Calculations with PET-OMat-S in UPET supplied the densities for the 11 crystals of three elements listed here. The column for mean atomic mass stands apart from the others, since it is obtained from the formula alone.

| crystal | structure | density (g/cm³) | mean atomic mass (u) |
|---|---|---|---|
| Li6SeS2 | I4/mmm | 2.10 | 21 |
| TiCrO4 | Cmmm | 4.38 | 27 |
| TiNbAl4 | F222 | 4.12 | 41 |
| CdTiO3 | R3c | 5.86 | 42 |
| Nb8C5N | Cmmm | 7.63 | 58 |
| HfTi2Si2 | I4/mmm | 6.65 | 66 |
| KDyS2 | R-3m | 4.21 | 66 |
| Ru6MoSi6 | P6/mmm | 7.77 | 67 |
| Ni2CuSn | P-6m2 | 8.12 | 75 |
| Ta2CrN3 | P-6 | 11.81 | 76 |
| HfWSe5 | I4mm | 4.40 | 108 |

The highest density in the table belongs to Ta2CrN3 (11.81 g/cm³), the lowest to Li6SeS2 (2.10 g/cm³). Crystals with a higher density tend, on the whole, to have a higher mean atomic mass as well. The trend fails for Nb8C5N against HfWSe5: Nb8C5N leads in density (7.63 g/cm³ against 4.40 g/cm³), but its mean atomic mass is lower (58 u against 108 u). With a volume per atom of 40.791 Å³, against 12.705 Å³ for Nb8C5N, the atoms of HfWSe5 are spread out enough to make it the less dense of the two, even though they are heavier.